The table below lists the Debye temperature, shear modulus and minimum optical phonon frequency of 12 crystals of space group R3, all calculated with PET-OMat-S in UPET 0.3.1.

```
crystal     elastic Debye temperature (K)  shear modulus (GPa)  min. optical phonon at Γ (cm⁻¹)
Hf3Nb3SnSb                            230                 37.6                               77
YFeBi2O6                              292                 34.2                               75
ScGaBi2O6                             331                 43.5                               81
ScFeBi2O6                             353                 48.4                               82
NaFeSb2O6                             362                 35.2                              130
Hf2FeAgO6                             375                 55.6                               82
AlFeBi2O6                             379                 55.7                               83
ScMn2BiO6                             441                 58.2                              121
TaWMoP3                               478                129.9                              146
Co3PdSi4                              503                 82.4                              129
Ti3Si3N8                              592                 55.9                              122
Li2TaSbO6                             609                106.8                              151
```

Sorting the table by shear modulus shows that the Debye temperature mostly increases along with it, in the sense that a higher shear modulus tends to go with a higher Debye temperature. An exception to this trend shows up with ScGaBi2O6 and NaFeSb2O6. Although ScGaBi2O6 has the higher shear modulus of the two (43.5 GPa against 35.2 GPa), its Debye temperature is lower, at 331 K against 362 K. The same happens with TaWMoP3 and Ti3Si3N8. Although TaWMoP3 has the higher shear modulus of the two (129.9 GPa versus 55.9 GPa), its Debye temperature is lower, with 478 K for TaWMoP3 against 592 K for Ti3Si3N8. The highest shear modulus belongs to TaWMoP3 and the lowest shear modulus to YFeBi2O6, with 129.9 GPa and 34.2 GPa respectively.

The calculations cover every crystal listed, but they don't show whether each one can be made, and some exist only on paper so far.